Calculations with PBE+U in VASP gave the maximum atomic spin moment and band gap on the k-point mesh shown here for 9 crystals of space group P2_12_12_1. A gap below 0.1 eV counts as zero. Unlike the other quantities, the mean atomic mass requires no calculation beyond the formula.

| crystal | max. spin moment of an atom (μB) | gap on the k-point mesh (eV) | mean atomic mass (u) |
|---|---|---|---|
| RbNiBO3 | 1.78 | 3.77 | 33.83 |
| KCoBO3 | 2.70 | 3.02 | 26.14 |
| SrScFeO4 | 4.18 | 2.94 | 36.06 |
| CaVTlO4 | 0.00 | 2.72 | 51.34 |
| KFeAsO4 | 3.73 | 2.43 | 33.41 |
| CsGdGeS4 | 6.87 | 2.41 | 70.15 |
| CoSnF4 | 2.80 | 2.19 | 42.27 |
| Cs2RbMnO3 | 3.71 | 1.01 | 64.89 |
| MnFeAg2O3 | 4.55 | 0.67 | 53.50 |

The largest band gap on the k-point mesh in the table belongs to RbNiBO3 (3.77 eV), the smallest band gap on the k-point mesh to MnFeAg2O3 (0.67 eV). The table shows a tendency for the mean atomic mass to be lower in crystals whose band gap on the k-point mesh is larger. Against the trend, SrScFeO4, although its band gap on the k-point mesh (2.94 eV) is larger than that of KFeAsO4 (2.43 eV), has a mean atomic mass of 36.06 u, which is higher than the 33.41 u of KFeAsO4. For KFeAsO4 and CsGdGeS4, the band gap on the k-point mesh is 2.43 eV and 2.41 eV respectively, nearly the same, whereas the mean atomic mass is 33.41 u and 70.15 u.